Comparing density and formation energy across crystals that contain oxygen

Below, the table shows the density and formation energy of 6 crystals that contain oxygen, as we calculate them with revPBE in Quantum ESPRESSO. Unlike the other columns, the mean atomic mass is not a calculated result but follows from the formula.

```
crystal          mean atomic mass (u)  density (g/cm³)  formation energy (eV/atom)
LuYO3 (P3m1)                    62.37            7.741                      -3.396
HfO2 (P4_2/nmc)                 70.16           10.083                      -3.332
LaYO3 (P3m1)                    55.16            5.911                      -3.281
LaYAl2O6 (R32)                  37.78            5.705                      -3.097
VInO4 (Cmmm)                    38.29            5.388                      -1.708
BiVO4 (Cmmm)                    53.99            6.727                      -1.492
```

BiVO4 has the highest formation energy in the table (-1.492 eV/atom), and LuYO3 has the lowest formation energy (-3.396 eV/atom). Most crystals follow one pattern here: the higher the formation energy, the lower the mean atomic mass. BiVO4 does not follow this trend. Its formation energy is higher than that of LaYAl2O6 (-1.492 eV/atom against -3.097 eV/atom), but its mean atomic mass is higher (53.99 u against 37.78 u).

Because revPBE usually overestimates volumes slightly, the densities here are likely slightly too low.